Calculations with UPET 0.3.1 at the PET-OMat-S+D3(BJ) level have now been completed for 11 sheets that contain germanium, and the table gives their layer spacing, mean nearest-neighbour distance and energy above the bulk.

| crystal | form | layer spacing (Å) | mean nearest-neighbour distance (Å) | energy above the bulk (J/m²) |
|---|---|---|---|---|
| GeSnSb4Te8 | 2 layers | 13.6317 | 2.9733 | 0.496 |
| ZrGeTe4 | 2 layers | 7.8857 | 2.7499 | 0.550 |
| GeSn2Se6 | 2 layers | 6.0140 | 2.6477 | 0.400 |
| GeSn2Se5S | 2 layers | 6.0421 | 2.6033 | 0.377 |
| GeSn3Se4S4 | 2 layers | 5.9575 | 2.5645 | 0.351 |
| GeSnSe2S2 | 3 layers | 5.9277 | 2.5274 | 0.366 |
| GeSeS | 3 layers | 6.0160 | 2.4789 | 0.360 |
| GeSnS4 | 2 layers | 5.9020 | 2.4596 | 0.322 |
| GeAsSe | 3 layers | 5.8262 | 2.4154 | 0.335 |
| GeP | 3 layers | 6.0495 | 2.3552 | 0.452 |
| GeS2 | 2 layers | 5.3533 | 2.2468 | 0.338 |

Crystals with a larger layer spacing mostly have a higher energy above the bulk as well, though not in every case. For GeSnS4 and GeS2, things go the other way: GeSnS4 leads in layer spacing with 5.9020 Å against 5.3533 Å, but its energy above the bulk is lower, at 0.322 J/m² compared with 0.338 J/m². Close in layer spacing, at 6.0160 Å and 6.0495 Å, GeSeS and GeP still lie well apart in energy above the bulk, with 0.360 J/m² and 0.452 J/m².